For this report I calculated the volume per atom and density of 8 elemental crystals, using LDA in CP2K, and the results are gathered in the table below. It is worth bearing in mind that volumes from LDA tend to be slightly smaller than measured, which makes the densities slightly too high.

| crystal | structure | volume per atom (Å³) | density (g/cm³) |
|---|---|---|---|
| P | Cmce | 17.6 | 2.9 |
| Ti | P6/mmm | 15.9 | 5.0 |
| Ge | P2/m | 17.8 | 6.8 |
| Sb | P2_1/m | 28.2 | 7.2 |
| Bi | P-1 | 38.9 | 8.9 |
| Bi | Cmmm | 35.2 | 9.9 |
| Bi | C2/m | 31.8 | 10.9 |
| Pb | P-1 | 29.0 | 11.9 |

Of the crystals in the table, Pb has the highest density (11.9 g/cm³) and P has the lowest density (2.9 g/cm³). The data suggest that the volume per atom tends to increase with the density, even if not every crystal follows this. One exception concerns Pb and Bi (P-1). The density is higher for Pb (11.9 g/cm³) than for Bi (P-1) (8.9 g/cm³), while the volume per atom of Pb, at 29.0 Å³, is smaller than that of Bi (P-1), at 38.9 Å³. The density equals the mean atomic mass divided by the volume per atom, times 1.6605 when the mass is given in u and the volume in Å³, which gives the answer in g/cm³. The 3 crystals that contain bismuth have a mean density of 9.9 g/cm³, whereas the others have a mean of 6.8 g/cm³.